# A look at electron affinity and minimum direct gap across films with (110) faces

So what's in the table: 16 films with (110) faces, with electron affinity and minimum direct gap for each, worked out using HSE06@PBE in GPAW. All structures had already been relaxed with PBEsol before these calculations.

```
crystal        crystal structure                    film  electron affinity (eV)  minimum direct gap (eV)
HfSnS4(110)                    –   8 Å, S at the surface                    4.94                     1.81
GaP(110)             zinc blende                   5.8 Å                    4.82                     1.54
CdS(110)             zinc blende                  10.3 Å                    4.12                     2.48
GaAs(110)            zinc blende                  10.0 Å                    3.96                     1.68
Al2SbAs(110)                   –  9 Å, As at the surface                    3.89                     1.57
AlGa2Sb3(110)             C222_1                  11.6 Å                    3.89                     0.86
ZrSiSO3(110)                   –   9 Å, S at the surface                    3.65                     3.65
ZnSe(110)            zinc blende                  10.0 Å                    3.53                     2.81
LiAgCl2(110)              P4/mmm                  10.7 Å                    3.23                     4.36
MgS(110)               rock salt                   9.2 Å                    3.16                     2.48
SiC(110)             zinc blende        15.4 Å, H-capped                    3.07                     2.64
MgCdTe2(110)               I-42d                   4.6 Å                    2.99                     3.11
Y2Si2O7(110)                C2/m                   5.4 Å                    2.01                     5.47
SrSe(110)              rock salt                  19.7 Å                    1.99                     2.75
LiCl(110)              rock salt                   5.4 Å                    1.47                     5.89
CsCl(110)              CsCl type                  23.0 Å                    0.74                     5.70
```

Minimum direct gap and electron affinity mostly pull in opposite directions in this table. It doesn't hold for HfSnS4(110) compared with AlGa2Sb3(110). Its minimum direct gap is larger (1.81 eV against 0.86 eV), yet its electron affinity, at 4.94 eV, is larger than that of AlGa2Sb3(110), at 3.89 eV.